## Computed distance to the site's neighbours and change in volume per atom of point defects in crystals that contain zinc

For 12 point defects in crystals that contain zinc, the table gives distance to the site's neighbours and change in volume per atom. The values come from MACE-MPA-0+D3(BJ) calculations run in MACE.

```
crystal    crystal structure                      defect  mean distance to neighbours (Å)  change in volume (%)
MgZn5O6                 P3m1   S-doped, cell of 36 atoms                           2.2625                  2.28
Mg2ZnO3                P-3m1  In-doped, cell of 54 atoms                           2.1875                  1.54
MgZnO2                  P3m1  Cu-doped, cell of 36 atoms                           2.0158                 −0.04
ZnSiO3                   R3m                     8.33% N                           1.7747                 −0.39
ZnIn2S4                  R3m                      25% Sn                           2.6901                  0.84
ZnIn4CdO8              F-43m                     6.25% N                           2.1404                  0.65
MgZnSi2N4                 Pc   C-doped, cell of 32 atoms                           1.7881                  0.75
Mg2ZnCdO4               P4mm   P-doped, cell of 32 atoms                           2.4047                  5.00
Cu2ZnSnS4             Pmn2_1   P-doped, cell of 32 atoms                           2.2740                 −0.29
Zn5Cd2O7                 R3m                     4.76% N                           1.9406                 −0.21
ZnAl4SnO8               C2/m                     12.5% N                           1.8935                 −3.91
ZnO                 wurtzite  Au-doped, cell of 36 atoms                           2.3184                  1.68
```

On the whole, distance to the site's neighbours follows change in volume per atom: where the change in volume per atom is larger, the distance to the site's neighbours tends to be larger. The trend does not hold for C-doped MgZnSi2N4 and P-doped Cu2ZnSnS4. Although the change in volume per atom of C-doped MgZnSi2N4 is larger (0.75 % versus −0.29 %), its distance to the site's neighbours is smaller (1.7881 Å versus 2.2740 Å). Distance to the site's neighbours ranges from 1.7747 Å for ZnSiO3 with 8.33% N up to 2.6901 Å for ZnIn2S4 with 25% Sn.